## Computed values of defect formation energy and maximum gap near the Fermi level for gallium vacancies

The table below lists the defect formation energy and maximum gap near the Fermi level of 12 gallium vacancies, as I calculated them with PBEsol in VASP 6.6.1.

```
crystal      crystal structure                                                                                defect  defect formation energy (eV)  max. gap near the Fermi level (eV)
Al2Ga2As3P               P-4m2                 Ga vacancy, +0.5% biaxial strain in the (001) plane, cell of 31 atoms                           3.4                                 0.9
ScAl3Ga2N6                  Cm                                            Ga vacancy (site 1 of 2), cell of 35 atoms                           7.6                                 2.4
AlGaCu2Se4                 I-4                                                          Ga vacancy, cell of 39 atoms                           2.5                                 0.6
Al5Ga2As7                   C2                                                          Ga vacancy, cell of 27 atoms                           3.7                                 1.1
Al2GaSb3                  P3m1                                                          Ga vacancy, cell of 23 atoms                           2.1                                 0.5
Al2Ga2SbAs3                R3m                                           Ga vacancy (next to 4 As), cell of 31 atoms                           2.8                                 0.3
GaAl3N4                  P-43m                                                          Ga vacancy, cell of 31 atoms                           7.6                                 2.6
AlGa2SbP2                 Imm2  Ga vacancy (next to 4 P), −2.25% biaxial strain in the (001) plane, cell of 29 atoms                           3.0                                 0.7
ScGaO3                     R32                                                          Ga vacancy, cell of 39 atoms                           9.3                                 3.7
Ga3AsP2                  P-4m2                                            Ga vacancy (site 3 of 4), cell of 23 atoms                           4.3                                 1.1
Ga5CuSe8                 P-42m                                            Ga vacancy (site 2 of 2), cell of 27 atoms                           2.7                                 0.7
AgGaS2                   I-42d                                                          Ga vacancy, cell of 31 atoms                           4.3                                 1.0
```

The defect formation energy ranges from 2.1 eV for the Ga vacancy in Al2GaSb3 to 9.3 eV for the Ga vacancy in ScGaO3. As a rule, the defect formation energy and the maximum gap near the Fermi level rise together in this table, though not in every case. I note the Ga vacancy in Al2Ga2SbAs3 and the Ga vacancy in AlGaCu2Se4 as one departure from the rule. The defect formation energy of the Ga vacancy in Al2Ga2SbAs3 (2.8 eV) is higher than that of the Ga vacancy in AlGaCu2Se4 (2.5 eV), and still its maximum gap near the Fermi level, 0.3 eV, is smaller than 0.6 eV. A mean defect formation energy of 2.6 eV is found for the 3 crystals that contain antimony, against 5.0 eV for the remaining ones. For the neutral defects listed, the energies are relative to the pure elements, with which atoms are exchanged.